### Defect formation energy and maximum gap near the Fermi level for a set of point defects in crystals that contain sulfur

Calculated with PBE+D3(BJ) in GPAW 26.7.0, the defect formation energy and maximum gap near the Fermi level of 13 point defects in crystals that contain sulfur are summarized in the following table.

| crystal | crystal structure | defect | defect formation energy (eV) | max. gap near the Fermi level (eV) |
|---|---|---|---|---|
| ZrHfSeS3 | P3m1 | Se-on-S antisite (site 3 of 3), cell of 24 atoms | 0.553 | 0.4 |
| W3MoS8 | Imm2 | S-on-W antisite (site 2 of 2), cell of 24 atoms | 5.724 | 0.3 |
| PtSnS4 | P2/m | Pt-on-Sn antisite, cell of 24 atoms | 0.385 | 0.7 |
| WMoS4 | P-3m1 | Mo-on-W antisite, cell of 48 atoms | -0.183 | 0.8 |
| Bi3SbTe5S | Cm | Bi vacancy (site 3 of 3), cell of 29 atoms | 2.271 | 0.4 |
| Sb4S4I3Br | Pm | S vacancy (site 1 of 4), cell of 23 atoms | 1.637 | 1.5 |
| Hf2TiS6 | P-3m1 | Ti-on-Hf antisite, cell of 36 atoms | 0.875 | 0.2 |
| WSeS | P-6m2 | S interstitial, cell of 25 atoms | 2.681 | 0.5 |
| SbSBr | Pnma | Br vacancy, cell of 23 atoms | 2.504 | 1.0 |
| GaS | R-3m | S vacancy, +2.4% biaxial strain in the (0001) plane, cell of 51 atoms | 3.263 | 0.8 |
| WMo2Se3S3 | Cm | Mo vacancy (next to 2 S and 4 Se), cell of 26 atoms | 6.022 | 0.5 |
| As2S3 | C2/m | As vacancy (6-fold site), cell of 29 atoms | 2.317 | 1.0 |
| In2SeS | R3m | S-on-Se antisite, cell of 28 atoms | -0.267 | 0.5 |

For these crystals, knowing the defect formation energy gives little indication of the maximum gap near the Fermi level. At 1.5 eV, the maximum gap near the Fermi level of the S vacancy in Sb4S4I3Br is the largest in the table. That of the Ti-on-Hf antisite in Hf2TiS6, 0.2 eV, is the smallest. Separating the 3 crystals that contain antimony from the rest gives mean maximum gaps near the Fermi level of 1.0 eV and 0.6 eV, respectively.